## Shear modulus, elastic constant C13 and transverse speed of sound of crystals that contain tungsten

We calculated the shear modulus, elastic constant C13 and transverse speed of sound of 13 crystals that contain tungsten with EAM, using LAMMPS 22 Jul 2025. The results are collected in the table.

```
crystal  structure  shear modulus (GPa)  C13 (GPa)  transverse speed of sound (km/s)
TaW7         P-4m2                125.2      143.1                             2.628
WMo8        I4/mmm                126.9      179.7                             3.367
Ta2W2Mo       I4mm                106.8      182.0                             2.542
TaW2Mo        P4mm                120.5      187.2                             2.707
TiCuW       P4/nmm                 72.0      114.5                             2.602
Ta4WMo5     P4/mmm                 96.3      177.3                             2.630
Ta3WMo2     P4/mmm                 92.0      175.5                             2.461
Ti2TaW5     I4/mmm                111.6      168.0                             2.720
WMo3        P4/mmm                131.9      198.4                             3.258
W2Mo5         R-3m                133.0      212.2                             3.231
TiTaW2      P4/mmm                100.8      168.1                             2.606
Ta3WMo3        R3m                 99.1      160.3                             2.615
WMo6           R-3                129.4      196.8                             3.358
```

The shear modulus was highest for W2Mo5 (133.0 GPa) and lowest for TiCuW (72.0 GPa). As a tendency, a higher shear modulus went with a higher transverse speed of sound in this table. Comparing Ta2W2Mo with Ta4WMo5 gave an exception. Ta2W2Mo had a higher shear modulus, 106.8 GPa against 96.3 GPa, and still a transverse speed of sound that was lower, 2.542 km/s against 2.630 km/s. A similar shear modulus did not mean a similar transverse speed of sound: TaW7 had 125.2 GPa and 2.628 km/s, WMo8 had 126.9 GPa and 3.367 km/s. We split the table into the 3 crystals that contain titanium and the rest. Their mean shear moduli were 94.8 GPa and 116.1 GPa.